## Results for films that contain gold: ionisation energy and electron affinity

For 7 films that contain gold, we calculated the ionisation energy and electron affinity with PBE, using CP2K. The results are collected in the following table. For the geometry, we used structures that had already been relaxed with PBEsol.

\begin{tabular}{lrrrr}
\hline
crystal & crystal structure & film & ionisation energy (eV) & electron affinity (eV) \\
\hline
RbAuO2(100) & Cmcm & 9.4 Å & 3.49 & 2.402 \\
AlAuAsBr(010) & Cc & 18.2 Å & 5.27 & 3.578 \\
ScAuSn(110) & half-Heusler & 4.5 Å & 4.13 & 3.792 \\
GaAuTe2(11-20) & R3m & 8.9 Å & 4.80 & 4.288 \\
AuAsTe2(11-20) & P3m1 & 4.7 Å & 4.54 & 4.317 \\
AlAuS3(010) & Cc & 16.9 Å & 6.08 & 5.653 \\
Au2O3(010) & Fdd2 & 6.4 Å & 6.56 & 6.429 \\
\hline
\end{tabular}

The largest electron affinity in the table belongs to Au2O3(010), with 6.429 eV, and the smallest to RbAuO2(100), with 2.402 eV. In most cases, the crystal with the higher ionisation energy also has the larger electron affinity. An exception: AlAuAsBr(010) has an ionisation energy of 5.27 eV and AuAsTe2(11-20) one of 4.54 eV, so the ionisation energy of AlAuAsBr(010) is higher. Even so, the electron affinity of AlAuAsBr(010) (3.578 eV) is smaller than that of AuAsTe2(11-20) (4.317 eV).